Density and maximum zone-centre phonon frequency without LO shift of crystals of the CsCl type

Here are 17 crystals of the CsCl type. We calculated their density and maximum zone-centre phonon frequency without LO shift with PBE, using GPAW.

| crystal | density (g/cm³) | max. phonon at Γ, no LO shift (cm⁻¹) |
|---|---|---|
| AlFe | 5.7 | 346 |
| AlNi | 5.9 | 291 |
| MgRh | 6.9 | 270 |
| VMn | 7.4 | 250 |
| TiZn | 6.1 | 225 |
| AlPd | 7.6 | 224 |
| AlPt | 12.5 | 211 |
| IrSi | 13.5 | 179 |
| ZrOs | 13.3 | 177 |
| GaIr | 15.2 | 171 |
| InRh | 10.6 | 164 |
| AgW | 14.6 | 153 |
| NbRu | 10.1 | 122 |
| SrHg | 7.3 | 82 |
| BaCd | 5.4 | 81 |
| VRu | 9.3 | 79 |
| CsCl | 3.8 | 77 |

For the maximum zone-centre phonon frequency without LO shift, the two ends are AlFe at 346 cm⁻¹ and CsCl at 77 cm⁻¹. What about the maximum zone-centre phonon frequency without LO shift and the density? In this table I don't see a clear link between them. Look at AlNi 291 cm⁻¹, AlPd 224 cm⁻¹, AlPt 211 cm⁻¹. One element walking down its group. The maximum zone-centre phonon frequency without LO shift keeps going down. There are 4 crystals here that contain aluminium. On average their maximum zone-centre phonon frequency without LO shift is 268 cm⁻¹, against 156 cm⁻¹ for the remaining ones.